### Computed Poisson's ratio, Young's modulus, elastic constant C44 and volume per atom for crystals of space group P4/mmm

This table collects the Poisson's ratio, Young's modulus, elastic constant C44 and volume per atom of 14 crystals of space group P4/mmm. Each value was calculated in SevenNet with SevenNet-l3i5.

\begin{tabular}{lrrrr}
\hline
crystal & Poisson's ratio & Young's modulus (GPa) & C44 (GPa) & volume per atom (Å³) \\
\hline
V2MnFe & 0.42 & 117.1 & 36.34 & 11.8 \\
Fe3Pd2 & 0.38 & 137.8 & 59.02 & 13.5 \\
Al5Ni & 0.38 & 77.5 & 19.70 & 14.8 \\
KCeRu2O6 & 0.38 & 142.8 & 39.82 & 12.4 \\
Sc2ZnAl & 0.36 & 67.8 & 43.86 & 18.9 \\
HfCrN2 & 0.36 & 201.3 & 46.69 & 10.6 \\
CoNi6Pd & 0.35 & 200.5 & 99.21 & 11.4 \\
Co5Pd & 0.31 & 176.9 & 112.64 & 11.9 \\
ZrTiSn2O6 & 0.31 & 189.2 & 58.73 & 13.5 \\
Ba2TiWO6 & 0.30 & 183.9 & 66.56 & 13.9 \\
Ca2ZrHfO6 & 0.28 & 218.1 & 62.12 & 14.1 \\
BaSrHf2O6 & 0.25 & 241.5 & 82.31 & 14.5 \\
Ba2ZrSnO6 & 0.25 & 221.7 & 84.89 & 15.0 \\
BaTaNO2 & 0.24 & 281.1 & 110.03 & 14.2 \\
\hline
\end{tabular}

Of all entries, V2MnFe shows the highest Poisson's ratio and BaTaNO2 the lowest, with values of 0.42 and 0.24. Crystals with a higher Young's modulus tend to have a lower Poisson's ratio. One counterexample is HfCrN2, whose Young's modulus of 201.3 GPa is higher than that of Co5Pd (176.9 GPa). Its Poisson's ratio of 0.36 is nevertheless higher than the 0.31 found for Co5Pd. Averaged over the 4 crystals that contain barium, the Poisson's ratio is 0.26. For the remaining crystals the mean is 0.35.

The calculations say nothing about whether these crystals can all be made. Some of them exist only on paper.